Here are formation energy, density and volume per atom for 12 crystals of space group Fm-3m that contain molybdenum. None of these are measured. They were calculated with PBE in SIESTA. Note on the mass column: it is taken from the formula, not from the calculations.

\begin{tabular}{lrrrr}
\hline
crystal & formation energy (eV/atom) & mean atomic mass (u) & density (g/cm³) & volume per atom (Å³) \\
\hline
Sr2CaMoO6 & -2.8208 & 41 & 4.718 & 14.33 \\
Ba2CaMoO6 & -2.8979 & 51 & 5.567 & 15.11 \\
Ba2TiMoO6 & -2.8491 & 51 & 6.424 & 13.30 \\
Ga7Mo & 0.1111 & 73 & 7.162 & 16.92 \\
CaMoPb2O6 & -1.9567 & 65 & 7.373 & 14.56 \\
Zn7Mo & -0.0796 & 69 & 8.072 & 14.23 \\
TiMo3 & -0.1220 & 84 & 8.819 & 15.80 \\
NiMo3 & 0.2254 & 87 & 9.768 & 14.73 \\
AgMo3 & 0.5701 & 99 & 10.083 & 16.29 \\
WMo3 & -0.0077 & 118 & 12.287 & 15.94 \\
Hg7Mo & 0.0104 & 188 & 15.777 & 19.74 \\
W3Mo & -0.0054 & 162 & 16.703 & 16.09 \\
\hline
\end{tabular}

Crystals with a higher mean atomic mass mostly have a higher formation energy as well. WMo3 and Ga7Mo are one exception. The mean atomic mass of WMo3 is higher (118 u against 73 u). But its formation energy is lower (-0.0077 eV/atom against 0.1111 eV/atom). The highest formation energy in the table belongs to AgMo3. The lowest belongs to Ba2CaMoO6. For the 4 crystals that contain oxygen, the mean formation energy comes to -2.6311 eV/atom. For all other crystals, it comes to 0.0878 eV/atom.